Computed distance to the site's neighbours and density of states near the Fermi level in point defects in crystals that contain oxygen

For this exercise I calculated the distance to the site's neighbours and density of states near the Fermi level of 16 point defects in crystals that contain oxygen with PBEsol, running VASP 6.6.1, and collected the results in the table below.

```
crystal    crystal structure                      defect  mean distance to neighbours (Å)  DOS within 0.4 eV of the Fermi level (states/eV per atom)
Ag5Pb2O6               P-31m                    16.7% In                           2.1895                                                       0.09
NbWO4                   Cmmm                       25% N                           1.9861                                                       0.50
CsO2                  I4/mmm   K-doped, cell of 24 atoms                           2.9091                                                       1.41
RuO2                P4_2/mnm  Sb-doped, cell of 24 atoms                           2.0183                                                       0.61
Zr3O                  P6_322   V-doped, cell of 24 atoms                           2.0977                                                       0.72
Re3MoO12                Pmmm   V-doped, cell of 32 atoms                           1.8678                                                       0.17
VPbO3                   P4mm                     4.17% N                           1.6479                                                       0.40
CuO                        –               25% Bi, sheet                           2.1995                                                       0.37
Sr2ZrRuO6               I4/m                     8.33% F                           2.1600                                                       0.33
AgO                 P4_2/mmc                     12.5% N                           2.0818                                                       0.44
SrFeCO2               P4/mmm                       25% N                           1.8267                                                       0.43
ReWO6                 P4/mmm                    8.33% Cl                           2.3434                                                       0.24
KNb4O5F               P4/mmm                       20% B                           2.1140                                                       0.44
Fe3O4                  Fd-3m  Cr-doped, cell of 28 atoms                           1.9651                                                       0.48
BaBiO3                  C2/m                      25% As                           1.8888                                                       0.02
TiVO4                   Cmmm  Nb-doped, cell of 24 atoms                           1.9768                                                       0.36
```

The highest density of states near the Fermi level in the table belongs to K-doped CsO2 (1.41 states/eV per atom), the lowest to BaBiO3 with 25% As (0.02 states/eV per atom). The distance to the site's neighbours and density of states near the Fermi level columns show no clear relation to each other.